Each row gives the calculated density of states near the Fermi level and substitution energy for one of 8 gallium-doped crystals. The calculations used r2SCAN, run in VASP.

```
crystal	crystal structure	defect	DOS within 0.4 eV of the Fermi level (states/eV per atom)	substitution energy (eV)
Si3Pb	P-4m2	Ga-doped, cell of 32 atoms	0.189	-0.7
SrYPb6	Fm-3m	Ga-doped, cell of 32 atoms	0.413	0.3
Na2CdPb	F-43m	Ga-doped, cell of 32 atoms	0.192	0.6
AlNi	CsCl type	Ga-doped, cell of 32 atoms	0.436	0.6
Th3B2C3	P2/m	Ga-doped, cell of 32 atoms	0.345	1.1
InSnO4	I-4m2	Ga-doped, cell of 30 atoms	1.044	2.1
AlB2	P6/mmm	Ga-doped, cell of 72 atoms	0.121	3.5
NbN	NiAs type	Ga-doped, cell of 48 atoms	0.239	4.1
```

The density of states near the Fermi level ranges from 0.121 states/eV per atom for Ga-doped AlB2 to 1.044 states/eV per atom for Ga-doped InSnO4. Sorting by substitution energy gives no consistent order in density of states near the Fermi level. Defect energies are given for neutral defects, with atoms exchanged with the pure elements.